## On the band gaps of crystals of space group P3m1

Calculations with HISS in the unnamed code gave the band gaps listed here for 6 crystals of space group P3m1. The structures had been relaxed beforehand with r2SCAN. The mean atomic mass was derived from the formula rather than computed.

| crystal | mean atomic mass (u) | band gap (eV) |
|---|---|---|
| SiGe2C3 | 35 | 2.7 |
| MgSn2O3 | 52 | 2.2 |
| Mg2ZnCdO4 | 36 | 3.0 |
| SiGe2Pb3 | 132 | 0.0 |
| MgZn2O3 | 34 | 3.9 |
| MgCd2O3 | 50 | 1.8 |

A higher mean atomic mass tended to go with a smaller band gap. One exception was MgSn2O3: its mean atomic mass was higher than that of MgCd2O3 (52 u against 50 u), yet its band gap was larger (2.2 eV against 1.8 eV). For band gap, the extremes were MgZn2O3 at 3.9 eV and SiGe2Pb3 at 0.0 eV.